We ran PBE in VASP on 12 crystals that contain beryllium. What came out is the densities you see in the table. One column doesn't come from the calculations: the mean atomic mass. You get that from the formula.

| crystal | density (g/cm³) | mean atomic mass (u) |
|---|---|---|
| BeTe (rock salt) | 5.8 | 68.3 |
| BePt3 (Cu3Au type) | 17.5 | 148.6 |
| ZnBe2Te2O (P-3m1) | 4.7 | 59.1 |
| LiBe4 (P4/mmm) | 1.0 | 8.6 |
| Be5Ir (P-62m) | 7.3 | 39.5 |
| ZnBeSe2 (P-6m2) | 3.7 | 58.1 |
| ZnBe2Te5 (P3m1) | 5.5 | 90.2 |
| Be3Te2S (Imm2) | 4.4 | 52.4 |
| BeSnAs4 (F-43m) | 5.6 | 71.2 |
| Be3Te4 (Pm-3m) | 6.1 | 76.8 |
| Zn2BeTeS2 (P4/mmm) | 4.1 | 55.2 |
| BePt (zinc blende) | 10.6 | 102.0 |

Put the mean atomic mass next to the density. Mostly, when one goes up, so does the other. The trend isn't perfect. Compare ZnBe2Te2O with Be5Ir. Mean atomic mass: 59.1 u and 39.5 u. Density: 4.7 g/cm³ and 7.3 g/cm³. So ZnBe2Te2O has the higher mean atomic mass, but its density is lower.

ZnBe2Te2O has heavier atoms than Be5Ir. Still, ZnBe2Te2O is the less dense one. That is because its atoms take up more room: 20.79 Å³ per atom against 9.02 Å³. The volume difference is the whole story here. Which crystal has the highest density? That's BePt3, at 17.5 g/cm³. The lowest belongs to LiBe4, at 1.0 g/cm³.